**Point defects in crystals that contain nitrogen and their calculated maximum atomic spin moment and gap between filled and empty levels**

The following table gives the calculated maximum atomic spin moment and gap between filled and empty levels for each of 9 point defects in crystals that contain nitrogen. All values were obtained with r2SCAN+rVV10 in VASP. All structures entered the calculations in the form obtained from an earlier relaxation with PBEsol.

\begin{tabular}{lrrrr}
\hline
crystal & crystal structure & defect & max. spin moment of an atom (μB) & gap between filled and empty levels (eV) \\
\hline
ScAl7N8 & Cm & 14.3\% Hg & 0.211 & 0.0 \\
Si3Ge3N8 & P-6 & Bi-doped, cell of 28 atoms & 0.217 & 0.1 \\
Al2B3N5 & Cm & N vacancy (site 5 of 5), cell of 29 atoms & 0.141 & 0.8 \\
Si5GeN8 & I-4 & Si vacancy (site 2 of 2), cell of 27 atoms & 0.494 & 0.4 \\
Ge3N4 & P31c & C-doped, cell of 28 atoms & 0.423 & 1.6 \\
Si3N4 & P6\_3/m & S-doped, cell of 42 atoms & 0.037 & 0.6 \\
ZrSi3Ge2N8 & Pm & N vacancy (site 8 of 8), cell of 41 atoms & 0.211 & 0.0 \\
ScAlN2 & Cmmm & Al vacancy, +1.6\% biaxial strain in the (110) plane, cell of 31 atoms & 0.071 & 0.0 \\
Al5GaN6 & P31m & 6.67\% Cd & 0.162 & 0.0 \\
\hline
\end{tabular}

In this table, the gap between filled and empty levels and the maximum atomic spin moment show no clear relation to each other.